### Table of effective hole mass and effective electron mass for crystals of space group I-4m2

This table covers 13 crystals of space group I-4m2. It gives their effective hole mass and effective electron mass, calculated with SCAN. The program was VASP.

| crystal | hole mass (mₑ) | electron mass (mₑ) |
|---|---|---|
| Si5Sn | 0.2 | 0.29 |
| Al2InAs3 | 0.2 | 0.09 |
| Al3Sb2As | 0.2 | 0.17 |
| Al2GaAs3 | 0.2 | 0.12 |
| Al2BAsP2 | 0.3 | 0.34 |
| Al2InP3 | 0.3 | 0.33 |
| Si2SnC3 | 0.4 | 0.29 |
| KAlF4 | 3.5 | 0.58 |
| KGaF4 | 3.7 | 0.66 |
| KScF4 | 3.8 | 2.71 |
| ZrGeO4 | 4.8 | 0.59 |
| CsScF4 | 5.2 | 2.83 |
| CsGaF4 | 5.5 | 0.60 |

In most cases a larger effective electron mass goes with a larger effective hole mass. This is a tendency, not a law. An exception: KGaF4 has a larger effective electron mass than ZrGeO4 (0.66 mₑ against 0.59 mₑ). Its effective hole mass is smaller all the same (3.7 mₑ against 4.8 mₑ). Likewise, the effective electron mass of KScF4, 2.71 mₑ, is larger than that of CsGaF4, 0.60 mₑ. The effective hole mass of KScF4 is smaller, however: 3.8 mₑ compared with 5.5 mₑ. The largest effective electron mass belongs to CsScF4, at 2.83 mₑ. The smallest effective electron mass belongs to Al2InAs3, at 0.09 mₑ. The mean effective electron mass is 1.48 mₑ for the 5 crystals that contain fluorine, and 0.28 mₑ for the rest.